A comparison of bulk modulus and density for crystals that contain germanium

For this report, the bulk modulus and density of 13 crystals that contain germanium were calculated with PET-OMAD-S using UPET 0.3.1, and the results are collected in the following table.

```
crystal,structure,bulk modulus (GPa),density (g/cm³)
Ta3Si2Ge4,C222,166.7,10.7
Ta3GeSnC3,R3m,160.9,10.0
Ti2Pd3WGe3,Amm2,175.2,10.0
Mo2Si3Ge,Amm2,194.1,7.1
VGe2Sb,R3m,79.1,6.9
Sc2Ru2SiGe,Pmn2_1,145.1,6.8
CaCo2Ge2,I4/mmm,105.2,6.5
Ge4Te2SeS,C2/m,58.9,5.9
SiGe6Sn5,P31m,52.3,5.4
Sc2GeTe2Se2,P1,48.2,5.4
Si5GeSn2,Pmm2,68.7,4.0
Si4GeSn,C222_1,72.8,3.7
Si4GeC,C222_1,111.3,3.3
```

The bulk modulus and the density appear to be linked, since a higher bulk modulus generally comes with a higher density in this set. Not all crystals fit this pattern, as the case of Si4GeC and Ge4Te2SeS shows: the bulk modulus of Si4GeC is higher (111.3 GPa against 58.9 GPa), while its density is lower (3.3 g/cm³ against 5.9 g/cm³).